**The volume per atom and maximum atomic spin moment of crystals that contain oxygen**

Below are the volume per atom and maximum atomic spin moment of 13 crystals that contain oxygen. None of these numbers comes from experiment. They were all calculated in VASP at the PBE+U level.

| crystal | volume per atom (Å³) | max. spin moment of an atom (μB) |
|---|---|---|
| CaMn3Ni4O12 (Im-3) | 10.00 | 3.90 |
| VCo6PO12 (P1) | 10.23 | 2.49 |
| Na5Cr5Fe2O12 (C2) | 10.63 | 3.72 |
| Cr3CdNi8O16 (P-4m2) | 10.76 | 2.24 |
| V2MoO6 (P2_1/c) | 10.88 | 1.83 |
| MgMnFeO4 (Pmn2_1) | 11.20 | 4.26 |
| MgMn2O4 (Fddd) | 11.33 | 3.84 |
| Ca4Fe8NiO17 (P1) | 12.00 | 4.28 |
| Ca3Ni2O5 (Cm) | 12.66 | 1.75 |
| LiCoSi2O6 (Cc) | 13.20 | 3.07 |
| FeSbO2F2 (C2/c) | 13.92 | 4.36 |
| Mn2TlMo4O17 (P-3m1) | 15.50 | 2.82 |
| Ca2VTl3O6 (Fddd) | 15.58 | 0.00 |

For Ca2VTl3O6 the volume per atom is 15.58 Å³. No crystal in the table goes above that. For CaMn3Ni4O12 it is 10.00 Å³, and none goes below. In this table, knowing the maximum atomic spin moment of a crystal tells you little about its volume per atom. The two are not clearly linked.